### Elastic constant C44 and effective electron mass of crystals of three elements

For 8 crystals of three elements, the elastic constant C44 and effective electron mass were calculated with PBEsol using VASP, and the results are collected in the table.

| crystal | C44 (GPa) | electron mass (mₑ) |
|---|---|---|
| ZnTeO4 (F-43m) | 11.80 | 0.279 |
| SrMg2Bi2 (P-3m1) | 25.93 | 0.037 |
| VInC2 (R3m) | 33.65 | 0.733 |
| In2CdS4 (spinel) | 35.90 | 0.113 |
| Al2In3P5 (I-4m2) | 47.98 | 0.161 |
| Sc3C2Cl (P-3m1) | 53.92 | 0.305 |
| Al4AsP3 (P-43m) | 57.43 | 0.293 |
| LuInN2 (I4_1/amd) | 123.98 | 0.141 |

The values did not reveal any clear link between the effective electron mass and the elastic constant C44. Of the crystals in the table, LuInN2 had the highest elastic constant C44, at 123.98 GPa, and ZnTeO4 the lowest elastic constant C44, at 11.80 GPa.